Computed surface energy and minimum direct gap across films that contain oxygen

Calculations with PBE in VASP 6.6.1 gave the surface energy and minimum direct gap of 8 films that contain oxygen, which are listed here.

```
crystal,crystal structure,film,surface energy (J/m²),minimum direct gap (eV)
MgTiO3(0001),R-3,14.0 Å,1.8,2.312
NbBO4(110),I4_1/amd,8.9 Å,1.2,2.669
MgO(10-10),P6_3/mmc,15.2 Å,1.1,3.050
HfTiO4(001),P2_1/c,5.2 Å,1.0,2.925
AlInO3(10-10),P6_3/mmc,8.5 Å,0.9,1.419
LuInO3(100),C2/m,5.8 Å,0.8,2.395
TiGeO4(010),Cmmm,6.5 Å,0.6,1.786
SiO2(010),Cc,4.4 Å,0.5,5.354
```

At 5.354 eV, the minimum direct gap of SiO2(010) is the largest in the set. That of AlInO3(10-10), 1.419 eV, is the smallest. In these data, the surface energy gives no clear indication of the minimum direct gap.